**Table of maximum atomic spin moment and gap between filled and empty levels, point defects in crystals that contain oxygen**

The table gives maximum atomic spin moment and gap between filled and empty levels of 11 point defects in crystals that contain oxygen. These are calculated values, obtained with revPBE+D3(BJ) in CP2K. Geometry relaxation was done with a different method, PBEsol, before these calculations.

```
crystal	crystal structure	defect	max. spin moment of an atom (μB)	gap between filled and empty levels (eV)
Ge2N2O	Cmc2_1	Ge vacancy, cell of 29 atoms	1.001	0.66
Al2GaInO6	R3	Ga vacancy, cell of 39 atoms	0.470	0.00
SrSnO3	Imma	Sr-on-Sn antisite, cell of 30 atoms	0.240	0.00
SiGeN2O	Cm	Ge vacancy, cell of 29 atoms	1.062	0.36
MgSiO3	C2/m	N-doped, cell of 30 atoms	0.903	1.01
MgZnSn2O6	R3	Cu-doped, cell of 40 atoms	0.654	0.00
Al2SiO5	Pnma	Sn-doped, cell of 32 atoms	0.639	0.60
MgZn2O3	I-4m2	Mg vacancy, −2.4% biaxial strain in the (001) plane, cell of 29 atoms	0.298	0.00
In2PO5	P-1	N-doped, cell of 32 atoms	0.560	0.49
SiO2	P4_12_12	Si vacancy, cell of 23 atoms	0.924	0.99
AlGaO3	R-3	Al interstitial, cell of 41 atoms	0.457	0.19
```

- Sorting by maximum atomic spin moment roughly sorts by gap between filled and empty levels too. A larger maximum atomic spin moment mostly means a larger gap between filled and empty levels.
- The Ge vacancy in SiGeN2O and N-doped MgSiO3 do not fit. With 1.062 μB against 0.903 μB, the Ge vacancy in SiGeN2O has the larger maximum atomic spin moment. Its gap between filled and empty levels, 0.36 eV, is nonetheless smaller than that of N-doped MgSiO3, 1.01 eV.
- Mean gap between filled and empty levels: 0.74 eV for the 4 crystals that contain silicon, 0.19 eV for the rest.